**Crystals of space group C2/m: density and volume per atom from calculations**

For 14 crystals of space group C2/m we calculated the density and volume per atom with PBE in VASP, and the table collects the results. The mean atomic mass is just the formula's atomic masses averaged, so it is not an output of the calculations.

```
crystal   density (g/cm³)  mean atomic mass (u)  volume per atom (Å³)
CuH8                  1.3                     8                  10.2
LiHF2                 2.2                    11                   8.6
SiB5                  2.5                    14                   9.0
TiO3                  2.8                    24                  14.0
Si4Se3                4.2                    50                  19.7
ZrH5                  4.2                    16                   6.3
In2Ge2O7              5.5                    44                  13.5
Nb2PdSe4              7.1                    87                  20.2
TaNb2O5               7.9                    56                  11.8
Mn                    8.5                    55                  10.7
Co                    9.5                    59                  10.3
Ru4B                 11.3                    83                  12.2
Hf                   13.1                   178                  22.5
Ta9Al                15.2                   166                  18.0
```

If you scan the density column, the top value belongs to Ta9Al with 15.2 g/cm³ and the bottom value to CuH8 with 1.3 g/cm³. The density and the mean atomic mass mostly go up together here. Where the density is higher, the mean atomic mass is usually higher too.

Not every pair fits. For Mn the density is 8.5 g/cm³ and for Nb2PdSe4 it is 7.1 g/cm³, so Mn is ahead there. Its mean atomic mass, however, is lower: 55 u for Mn, 87 u for Nb2PdSe4. Here Nb2PdSe4 has heavier atoms than Mn and is still less dense. The explanation is the volume: each atom of Nb2PdSe4 takes 20.2 Å³, each atom of Mn only 10.7 Å³. Density is mean atomic mass divided by volume per atom, so nothing else is needed. A quick split helps here: the 3 crystals that contain hydrogen come to 2.6 g/cm³ in mean density, the others to 8.0 g/cm³.